### Summary of volume per atom and density in crystals that contain molybdenum

For 10 crystals that contain molybdenum, volume per atom and density were calculated with PBEsol in CP2K and are tabulated below. The column of mean atomic mass needs no calculation, since the formula fixes it.

```
crystal      structure  volume per atom (Å³)  density (g/cm³)  mean atomic mass (u)
HfAlGaMoO8          Cm                12.333             5.60                 41.59
Ti3MoN2           Imm2                12.231             6.05                 44.59
NbMoN2            Pnnm                10.336             8.71                 54.22
VW2MoSi8          Cmmm                13.264             7.71                 61.60
Li2MoGeSe6         R-3                20.082             5.43                 65.63
Zr3VRuMoSi3         Pm                16.066             6.96                 67.32
HfMoN2            P312                10.650            11.79                 75.61
HfTaMoC3          P3m1                10.975            12.39                 81.90
HfNbW2Mo4       P4/mmm                16.110            13.18                127.86
W3Mo             Fm-3m                15.631            17.20                161.87
```

Broadly, a crystal with a higher mean atomic mass also has a higher density. One case against the tendency is Li2MoGeSe6 versus Ti3MoN2: mean atomic mass 65.63 u against 44.59 u, but density 5.43 g/cm³ against 6.05 g/cm³, so the density of Li2MoGeSe6 is lower. Although the atoms of Li2MoGeSe6 are heavier, Li2MoGeSe6 is the less dense of the two. Its volume per atom, 20.082 Å³, exceeds that of Ti3MoN2, 12.231 Å³, and this accounts for the difference.